The table lists the volume per atom, density and maximum zone-centre phonon frequency without LO shift of 9 crystals that contain molybdenum, which we calculate with PW91 in SIESTA.

```
crystal	volume per atom (Å³)	density (g/cm³)	max. phonon at Γ, no LO shift (cm⁻¹)
MoC (rock salt)	10.508	8.530	381.6
NbMoN2 (P-6m2)	10.528	8.551	619.0
MoSi2 (P6_222)	13.684	6.153	412.8
AlRu2Mo (Heusler)	14.418	9.360	309.4
WMoO6 (P4mm)	14.441	5.401	995.0
NbRu6Mo (P4/mmm)	14.644	11.272	204.1
Re2MoO9 (Cmmm)	14.917	5.681	816.2
TaMo5 (P2/m)	16.217	11.275	253.3
AgMo (Pmma)	16.581	10.206	204.1
```

The density is highest for TaMo5, at 11.275 g/cm³, and lowest for WMoO6, at 5.401 g/cm³. The table shows a tendency for the density to decrease as the maximum zone-centre phonon frequency without LO shift increases. A comparison of TaMo5 and AgMo runs against this tendency. TaMo5 has the higher maximum zone-centre phonon frequency without LO shift of the two (253.3 cm⁻¹ against 204.1 cm⁻¹), while its density (11.275 g/cm³) is higher than that of AgMo (10.206 g/cm³).

Volumes from PW91 tend to be slightly larger than measured values, so the densities are slightly too low.